Below are 10 films that contain germanium. Their mean nearest-neighbour distance, work function and surface energy come from calculations with PBEsol, run in GPAW 26.7.0.

| crystal | crystal structure | film | mean nearest-neighbour distance (Å) | work function (eV) | surface energy (J/m²) |
|---|---|---|---|---|---|
| BaGe2(110) | I4_1/amd | 6.7 Å | 2.748 | 3.2 | 0.588 |
| Y2Al2SiGe(010) | Amm2 | 6.0 Å | 2.719 | 3.5 | 1.395 |
| GeSnSb2(11-20) | R3m | 7.3 Å | 2.711 | 4.6 | 0.344 |
| TiNbGe2(100) | Cmmm | 5.4 Å | 2.620 | 4.2 | 1.970 |
| Lu2Al2SiGe(100) | Imm2 | 7.9 Å | 2.590 | 3.7 | 1.225 |
| PdPt5Ge3(010) | Amm2 | 5.9 Å | 2.512 | 5.1 | 1.613 |
| Hf3Co2Ge3(001) | Cmcm | 13.2 Å | 2.487 | 4.5 | 1.915 |
| Ti2Pt2SiGe(11-20) | R3m | 4.2 Å | 2.440 | 4.2 | 2.091 |
| CoPdGe(100) | P4/nmm | 3.6 Å | 2.414 | 4.7 | 1.731 |
| Be2GaCo4Ge(11-20) | R-3m | 7.7 Å | 2.312 | 5.0 | 2.410 |

For the work function, the two ends of the range are PdPt5Ge3(010) and BaGe2(110). PdPt5Ge3(010) sits at the top with 5.1 eV, and BaGe2(110) sits at the bottom with 3.2 eV. The mean nearest-neighbour distance and the work function tend to move in opposite directions. A crystal with a larger mean nearest-neighbour distance usually has a smaller work function.

The tendency does not hold everywhere. Take GeSnSb2(11-20) and Ti2Pt2SiGe(11-20). The mean nearest-neighbour distance of GeSnSb2(11-20) is 2.711 Å and that of Ti2Pt2SiGe(11-20) is 2.440 Å, so GeSnSb2(11-20) has the larger mean nearest-neighbour distance. Even so, the work function of GeSnSb2(11-20) is larger than that of Ti2Pt2SiGe(11-20), 4.6 eV compared with 4.2 eV. Another exception is PdPt5Ge3(010) compared with CoPdGe(100). PdPt5Ge3(010) has the larger mean nearest-neighbour distance, 2.512 Å against 2.414 Å. Yet its work function is larger, 5.1 eV compared with 4.7 eV. Averaged over the 3 crystals that contain silicon, the work function is 3.8 eV. Averaged over all other crystals, it is 4.5 eV. Compare Y2Al2SiGe(010) with GeSnSb2(11-20). With a mean nearest-neighbour distance of 2.719 Å and 2.711 Å, the two are close. With a work function of 3.5 eV and 4.6 eV, they are not.